For 8 crystals that contain ruthenium, we calculated the volume per atom, longitudinal speed of sound, Young's modulus and elastic constant C12 with PBE in GPAW 26.7.0, and the results are collected below.

| crystal | structure | volume per atom (Å³) | longitudinal speed of sound (km/s) | Young's modulus (GPa) | C12 (GPa) |
|---|---|---|---|---|---|
| TiTaRu2 | Heusler | 15.32 | 5.33 | 199 | 196.4 |
| RuSi | P2_13 | 13.32 | 6.49 | 259 | 162.4 |
| BaCuRuAs2 | I-4m2 | 21.74 | 3.75 | 63 | 37.2 |
| VRuSb | half-Heusler | 18.34 | 5.24 | 132 | 127.4 |
| TaAlRu2 | Heusler | 14.79 | 6.02 | 336 | 148.5 |
| FeRu2Sn | Heusler | 15.08 | 5.56 | 232 | 157.9 |
| TiAlRu2 | Heusler | 14.12 | 6.41 | 243 | 150.1 |
| RuWMo2 | Heusler | 15.49 | 5.52 | 241 | 227.3 |

The longitudinal speed of sound and the volume per atom run roughly against each other in this table, in that a higher longitudinal speed of sound usually comes with a smaller volume per atom. This does not hold for RuWMo2 and TiTaRu2. The longitudinal speed of sound of RuWMo2 is higher (5.52 km/s against 5.33 km/s), but its volume per atom of 15.49 Å³ is larger than the 15.32 Å³ of TiTaRu2. The volume per atom is largest for BaCuRuAs2 and smallest for RuSi, at 21.74 Å³ and 13.32 Å³ respectively.